### Table of band gap and ionisation energy for films with (11-20) faces

For 13 films with (11-20) faces, the band gap and ionisation energy were calculated with HSE06@PBE, using GPAW, and are given below. Before these calculations, all structures had been relaxed with PBE.

| crystal | crystal structure | film | band gap (eV) | ionisation energy (eV) |
|---|---|---|---|---|
| Al2SbAs(11-20) | R3m | 10.6 Å | 1.11 | 5.29 |
| GaAs(11-20) | wurtzite | 6.1 Å | 1.49 | 5.69 |
| BP(11-20) | wurtzite | 11.2 Å | 1.60 | 5.77 |
| GaAlSb2(11-20) | R3m | 4.4 Å | 1.72 | 5.29 |
| InAlN2(11-20) | P3m1 | 6.7 Å | 2.07 | 6.17 |
| Cd3Te2Se(11-20) | P3m1 | 6.9 Å | 2.07 | 5.88 |
| Mg2PCl(11-20) | P3m1 | 4.0 Å | 2.57 | 5.62 |
| SiGe3(11-20) | R3m | 4.0 Å, H-capped | 2.65 | 5.38 |
| ZnCdSeS(11-20) | R3m | 6.1 Å | 2.65 | 6.47 |
| Cd2SeS(11-20) | P3m1 | 4.3 Å | 3.06 | 6.67 |
| MgZn3O4(11-20) | P3m1 | 6.6 Å | 3.46 | 7.43 |
| CsMgCl3(11-20) | P6_3/mmc | 7.4 Å | 6.02 | 7.80 |
| BaSrF4(11-20) | R-3m | 6.4 Å | 7.17 | 7.97 |

Crystals with a larger band gap mostly had a higher ionisation energy as well. One counterexample was SiGe3(11-20), whose band gap of 2.65 eV was larger than that of BP(11-20), at 1.60 eV. Its ionisation energy, 5.38 eV, was nevertheless lower than the 5.77 eV found for BP(11-20).

Another exception concerned GaAlSb2(11-20) and GaAs(11-20). Although GaAlSb2(11-20) had the larger band gap, at 1.72 eV against 1.49 eV, its ionisation energy was lower, at 5.29 eV against 5.69 eV for GaAs(11-20). A mean ionisation energy of 6.95 eV was found for the 3 crystals that contain magnesium, compared with 6.06 eV for the remaining ones.